# Sulfur-doped crystals and their maximum gap near the Fermi level, distance to the site's neighbours and substitution energy

The table lists 18 sulfur-doped crystals. For each crystal it gives the maximum gap near the Fermi level, distance to the site's neighbours and substitution energy. All values were calculated with PBE in VASP 6.6.1.

| crystal | crystal structure | defect | max. gap near the Fermi level (eV) | mean distance to neighbours (Å) | substitution energy (eV) |
|---|---|---|---|---|---|
| Ge2SnTe2Se | P3m1 | S-doped, cell of 24 atoms | 0.31 | 2.527 | -0.12 |
| Cd5Te4Se | Cm | S-doped, cell of 30 atoms | 0.48 | 2.613 | -0.21 |
| MgHgSe2 | P-4m2 | S-doped, cell of 32 atoms | 0.57 | 2.554 | -0.07 |
| As2Se3 | – | S-doped, sheet, cell of 30 atoms | 0.66 | 2.487 | 0.08 |
| B2PN | Cm | S-doped, cell of 24 atoms | 0.74 | 1.944 | 2.18 |
| Sc3InN4 | Fmmm | S-doped, cell of 32 atoms | 0.80 | 2.476 | 1.23 |
| Bi2Sb4Te3Se6 | – | S-doped, sheet, cell of 30 atoms | 0.80 | 2.693 | 0.14 |
| CrF3 | R-3c | S-doped, cell of 32 atoms | 0.88 | 2.163 | 4.35 |
| CaMgAsBr | Pmm2 | S-doped, cell of 32 atoms | 0.92 | 2.626 | -0.87 |
| Mg2Zn3O5 | R3m | S-doped, cell of 30 atoms | 1.06 | 2.295 | 2.21 |
| AlGa3P4 | Amm2 | S-doped, cell of 32 atoms | 1.39 | 2.476 | 0.60 |
| AlGa2N3 | P3m1 | S-doped, cell of 24 atoms | 1.46 | 2.297 | 2.49 |
| Ga3AlN4 | P3m1 | S-doped, cell of 32 atoms | 1.70 | 2.287 | 2.80 |
| Y2CBrN3 | Cmmm | S-doped, cell of 28 atoms | 2.08 | 2.566 | 1.43 |
| LaCl3 | P6_3/m | S-doped, cell of 24 atoms | 2.35 | 3.297 | 2.78 |
| Cs2HfCl6 | Fm-3m | S-doped, cell of 36 atoms | 3.11 | 2.490 | 3.10 |
| Rb3BrCl2 | P-6m2 | S-doped, cell of 24 atoms | 3.22 | 3.441 | 3.10 |
| LiI | NiAs type | S-doped, cell of 48 atoms | 4.23 | 2.443 | 1.95 |

Of all crystals here, S-doped LiI has the largest maximum gap near the Fermi level. Its value is 4.23 eV. The smallest maximum gap near the Fermi level is that of S-doped Ge2SnTe2Se, at 0.31 eV. Crystals with a larger maximum gap near the Fermi level mostly have a higher substitution energy as well. This is a tendency, not a strict rule.

Compare S-doped LiI with S-doped CrF3. The maximum gap near the Fermi level is larger for S-doped LiI, at 4.23 eV against 0.88 eV. The substitution energy of S-doped LiI, 1.95 eV, is nevertheless lower than that of S-doped CrF3, 4.35 eV. Another exception follows from S-doped CaMgAsBr and S-doped As2Se3. For S-doped CaMgAsBr, the maximum gap near the Fermi level is 0.92 eV. For S-doped As2Se3, it is 0.66 eV. So S-doped CaMgAsBr has the larger maximum gap near the Fermi level. The substitution energy of S-doped CaMgAsBr, however, is lower: -0.87 eV against 0.08 eV. 3 crystals contain chlorine. Their mean maximum gap near the Fermi level is 2.89 eV. The mean for the others is 1.21 eV. The defects are neutral. Their energies are for atoms exchanged with the pure elements.